Computed density and volume per atom of selected crystals that contain boron

This table gives the density and volume per atom of 12 crystals that contain boron, as obtained from PBE calculations carried out in VASP. No calculation is needed for the mean atomic mass, which follows from the formula.

| crystal | structure | density (g/cm³) | volume per atom (Å³) | mean atomic mass (u) |
|---|---|---|---|---|
| Al4B2Te3 | P6/mmm | 2.43 | 39.0 | 56.93 |
| Li2B | Immm | 1.47 | 9.3 | 8.23 |
| AlB2As3 | P-3m1 | 5.09 | 14.9 | 45.56 |
| PdB3 | P-6m2 | 6.59 | 8.7 | 34.71 |
| W3B5 | Im-3m | 12.38 | 10.2 | 75.70 |
| BC7 | P3m1 | 3.32 | 5.9 | 11.86 |
| Ta3B2N | R-3m | 12.96 | 12.3 | 96.41 |
| AuB3 | R32 | 9.44 | 10.1 | 57.35 |
| Si4B | Immm | 2.97 | 13.8 | 24.63 |
| CaB2 | P6/mmm | 2.79 | 12.2 | 20.57 |
| RuB4As | F-43m | 6.41 | 9.5 | 36.54 |
| Al3B2N5 | I4/mmm | 3.83 | 7.5 | 17.26 |

In most cases, a higher density goes together with a higher mean atomic mass. The trend does not hold for Al3B2N5 and Al4B2Te3. Although Al3B2N5 has the higher density of the two (3.83 g/cm³ against 2.43 g/cm³), its mean atomic mass is lower than that of Al4B2Te3 (17.26 u against 56.93 u).

Al4B2Te3 is less dense than Al3B2N5 despite its heavier atoms. The reason is the volume per atom, 39.0 Å³ compared with 7.5 Å³, and because density is mean atomic mass divided by this volume, nothing else is needed to explain it. The comparison of PdB3 with AlB2As3 gives a further counterexample. The density is higher for PdB3 (6.59 g/cm³) than for AlB2As3 (5.09 g/cm³), while the mean atomic mass is lower for PdB3 (34.71 u) than for AlB2As3 (45.56 u). Its heavier atoms would make AlB2As3 denser, but its volume per atom of 14.9 Å³, against 8.7 Å³ for PdB3, more than offsets this. Density is mean atomic mass divided by volume per atom, which explains the result completely. The highest density in the table belongs to Ta3B2N, with 12.96 g/cm³, and the lowest density to Li2B, with 1.47 g/cm³.